# Computed work function, density of states near the Fermi level and mean nearest-neighbour distance for films with (110) faces that contain ruthenium

Here we collect the work function, density of states near the Fermi level and mean nearest-neighbour distance of 6 films with (110) faces that contain ruthenium. Every value was calculated with PBEsol, using VASP.

```
crystal         crystal structure                     film  work function (eV)  DOS within 0.2 eV of the Fermi level (states/eV per atom)  mean nearest-neighbour distance (Å)
Zr5Ru3Mo2(110)                  –  11 Å, Mo at the surface                4.51                                                       0.90                                2.796
IrRu(110)                  P4/mmm                    5.7 Å                5.27                                                       1.43                                2.622
NbAlRu2(110)              Heusler                    6.5 Å                4.61                                                       0.75                                2.586
TiTaRu2(110)               P4/mmm                    8.7 Å                4.66                                                       0.74                                2.605
AlRu(110)               CsCl type                   12.6 Å                4.80                                                       0.93                                2.567
TaVRu2(110)                P4/mmm                    6.2 Å                4.77                                                       1.03                                2.564
```

The density of states near the Fermi level and the work function mostly go up together in this table: a higher density of states near the Fermi level usually comes with a larger work function. Not all crystals follow this pattern. The density of states near the Fermi level is higher for Zr5Ru3Mo2(110) (0.90 states/eV per atom) than for TiTaRu2(110) (0.74 states/eV per atom), whereas the work function of Zr5Ru3Mo2(110) (4.51 eV) is smaller than that of TiTaRu2(110) (4.66 eV).